The table lists the maximum atomic spin moments of 21 crystals that contain oxygen, calculated with PBE in Quantum ESPRESSO. Mean atomic masses need no calculation of the kind above. They are read off the chemical formula.

| crystal | structure | mean atomic mass (u) | max. spin moment of an atom (μB) |
|---|---|---|---|
| VO | I4/mmm | 33.5 | 1.749 |
| LuFeO3 | P6_3cm | 55.8 | 3.396 |
| NiH2SO5 | C2/c | 19.2 | 1.622 |
| Fe3P2O10 | C2/m | 26.0 | 3.607 |
| CdIrO3 | Cmcm | 70.5 | 0.347 |
| La2ScTiO6 | I4/m | 46.7 | 0.455 |
| MnZnPb2O4 | P4/mmm | 74.8 | 3.086 |
| CoNiO2 | Pmmm | 37.4 | 2.377 |
| TiCrO3 | R32 | 29.6 | 2.096 |
| Ti3NbO8 | C2/m | 30.4 | 0.098 |
| Ti3VO8 | Immm | 26.9 | 0.715 |
| NiAs2O6 | P-31m | 33.8 | 1.628 |
| CaMnO3 | I4/mcm | 28.6 | 2.290 |
| Mn3Fe3O8 | R-3m | 32.9 | 3.695 |
| Fe3O5 | Amm2 | 30.9 | 3.224 |
| Mn2O3 | Ia-3 | 31.6 | 3.318 |
| Sr3Fe2O6 | I4/mmm | 42.8 | 3.265 |
| MnCdO2 | C2/m | 49.8 | 4.076 |
| Sr3Fe2CoO6 | P4/mmm | 44.1 | 2.787 |
| CrBiO4 | Cmcm | 54.2 | 1.006 |
| LuFeAg2O4 | C2/m | 63.8 | 3.818 |

The maximum atomic spin moment is largest for MnCdO2, at 4.076 μB, and smallest for Ti3NbO8, at 0.098 μB. Knowing the maximum atomic spin moment of a crystal in this table tells little about its mean atomic mass. The mean maximum atomic spin moment is 0.841 μB among the 4 crystals that contain titanium and 2.664 μB among the rest.